# Calculated gap between filled and empty levels, distance to the site's neighbours, maximum atomic spin moment and change in volume per atom for antimony-doped crystals

Calculated with r2SCAN in the unnamed plane-wave code: gap between filled and empty levels, distance to the site's neighbours, maximum atomic spin moment and change in volume per atom of 6 antimony-doped crystals.

```
crystal   crystal structure                      defect  gap between filled and empty levels (eV)  mean distance to neighbours (Å)  max. spin moment of an atom (μB)  change in volume (%)
BeO                P4_2/mnm  Sb-doped, cell of 64 atoms                                      1.38                            2.184                               0.2                   4.6
Mg2Zn3S5                R3m  Sb-doped, cell of 40 atoms                                      0.00                            2.709                               0.2                   1.7
MgCdSe2                P3m1  Sb-doped, cell of 36 atoms                                      0.00                            2.768                               0.2                   1.2
Ga2TeS2              I4_1md  Sb-doped, cell of 40 atoms                                      1.20                            2.626                               0.4                  −0.1
Ga2Te3               I4_1md  Sb-doped, cell of 30 atoms                                      0.46                            2.640                               0.4                  −0.1
SiO2                     C2  Sb-doped, cell of 24 atoms                                      1.22                            1.972                               0.2                  −0.1
```

Sorting by distance to the site's neighbours brings out an inverse trend. A larger distance to the site's neighbours generally means a smaller gap between filled and empty levels. Sb-doped BeO and Sb-doped SiO2 go against this. Sb-doped BeO has the larger distance to the site's neighbours (2.184 Å against 1.972 Å), yet its gap between filled and empty levels is larger: 1.38 eV against 1.22 eV. Compare Sb-doped Ga2TeS2 (distance to the site's neighbours 2.626 Å, gap between filled and empty levels 1.20 eV) with Sb-doped Ga2Te3 (distance to the site's neighbours 2.640 Å, gap between filled and empty levels 0.46 eV). Close in the first, clearly apart in the second.